This table gives calculated values, not measured ones: the effective electron mass, band gap and effective hole mass of 8 crystals of space group P3m1, obtained with LAK in VASP. Before these calculations, we relax all crystal structures with PBE+D3(BJ).

```
crystal     electron mass (mₑ)  band gap (eV)  hole mass (mₑ)
BaGeCO                    0.16           0.94            2.36
SrGeCO                    0.18           1.40            1.92
Hf3SnSe5S3                0.55           1.07            0.76
Sn3Se2S4                  0.37           1.38            0.76
Hf4SeS7                   0.58           1.26            0.67
In4TeSeS2                 0.14           0.87            0.37
Al4TeSeS2                 0.83           0.93            0.31
TiSn3SeS7                 0.89           0.55            0.25
```

The table shows a tendency for the band gap to increase along with the effective hole mass. BaGeCO departs from this tendency: its effective hole mass is larger than that of Sn3Se2S4 (2.36 mₑ against 0.76 mₑ), yet its band gap is smaller (0.94 eV against 1.38 eV). The band gap ranges from 0.55 eV for TiSn3SeS7 to 1.40 eV for SrGeCO.